Calculation record: densities of states near the Fermi level of crystals that contain indium

Calculations with PBEsol in FLEUR MaX-R8.1 gave the densities of states near the Fermi level of 10 crystals that contain indium, which the table reports. The crystal structures were relaxed beforehand with r2SCAN. The mean atomic mass is taken from the formula, not calculated.

| crystal | structure | mean atomic mass (u) | DOS within 0.2 eV of the Fermi level (states/eV per atom) |
|---|---|---|---|
| La3InO | Pm-3m | 109.5 | 0.662 |
| Nb3In | P4/mmm | 98.4 | 0.651 |
| In3Ni2Pd | Cmmm | 94.7 | 0.498 |
| In2Ni3Sn2 | C2/m | 91.9 | 0.454 |
| InSn3 | I-42d | 117.7 | 0.442 |
| InAgAu2Sb | P3m1 | 147.7 | 0.386 |
| InCu2 | P4/nmm | 80.6 | 0.379 |
| InAg | P4/mmm | 111.3 | 0.332 |
| InCu2 | C2/m | 80.6 | 0.250 |
| InCuPd2 | P4/mmm | 97.8 | 0.224 |

Of all entries, La3InO has the highest density of states near the Fermi level (0.662 states/eV per atom) and InCuPd2 the lowest density of states near the Fermi level (0.224 states/eV per atom). The density of states near the Fermi level and the mean atomic mass appear unrelated in these data. For InAgAu2Sb and InCu2 (P4/nmm), the density of states near the Fermi level nearly coincides (0.386 states/eV per atom, 0.379 states/eV per atom), while the mean atomic mass separates them (147.7 u, 80.6 u). For the 3 crystals that contain copper, the mean density of states near the Fermi level is 0.284 states/eV per atom. The remaining entries average 0.489 states/eV per atom.